# Calculated elastic constant C44, effective electron mass and minimum optical phonon frequency of crystals that contain gallium

In the following table I have gathered the elastic constant C44, effective electron mass and minimum optical phonon frequency of 8 crystals that contain gallium, which were obtained from PBE+D3(BJ) calculations carried out in VASP.

```
crystal     structure  C44 (GPa)  electron mass (mₑ)  min. optical phonon at Γ (cm⁻¹)
GaBP2             R3m      73.88                 0.3                              125
Ga3P3H2           R3m      28.93                 0.2                               58
GaS              R-3m      10.81                 0.2                               71
GaSe           P6_3mc      10.17                 0.1                               13
GaInS2         P6_3mc      10.02                 0.2                               21
GaInSe3           R3m       9.76                 0.1                               31
AlGaSeS          P3m1       9.47                 0.5                               23
GaIn3TeSe3       P3m1       8.69                 0.1                               13
```

Of all the crystals in the table, GaBP2 has the highest elastic constant C44 at 73.88 GPa, while GaIn3TeSe3 has the lowest elastic constant C44 at 8.69 GPa. There is a tendency in the table for a higher minimum optical phonon frequency to go together with a higher elastic constant C44, even if not every crystal fits it. One exception can be seen when comparing AlGaSeS with GaSe. Although AlGaSeS has the higher minimum optical phonon frequency (23 cm⁻¹ against 13 cm⁻¹), its elastic constant C44 of 9.47 GPa is lower than that of GaSe, which is 10.17 GPa. Taking only the 4 crystals that contain selenium, the mean elastic constant C44 is 9.52 GPa, while for the remaining crystals it is 30.91 GPa.